Calculated net spin moment per atom and density of crystals of space group P-3m1

For 14 crystals of space group P-3m1, the net spin moment per atom and density were calculated with PBEsol in VASP and are given in the table.

| crystal | net moment per atom (μB) | density (g/cm³) |
|---|---|---|
| Al2Co9Ge | 0.886 | 8.31 |
| Mn3Zn2Au | 1.742 | 9.67 |
| GdInO3 | 1.400 | 8.15 |
| Zr7VN8 | 0.118 | 7.00 |
| YScMn2O6 | 0.775 | 4.86 |
| Co3Pt2 | 1.078 | 14.95 |
| CoNi2O3 | 0.858 | 7.07 |
| ScAl2FeO6 | 0.499 | 4.13 |
| FePd | 1.568 | 10.15 |
| ZrCrSb2 | 0.728 | 7.32 |
| Co2NiRu3 | 0.451 | 11.08 |
| Co5Pd | 1.397 | 9.89 |
| Li2MnO2 | 1.000 | 3.68 |
| Mn2FeO3 | 2.119 | 5.95 |

Density ranges from 3.68 g/cm³ for Li2MnO2 to 14.95 g/cm³ for Co3Pt2. Here density and net spin moment per atom vary without a clear connection. The 6 crystals that contain oxygen have a mean density of 5.64 g/cm³, the others one of 9.80 g/cm³.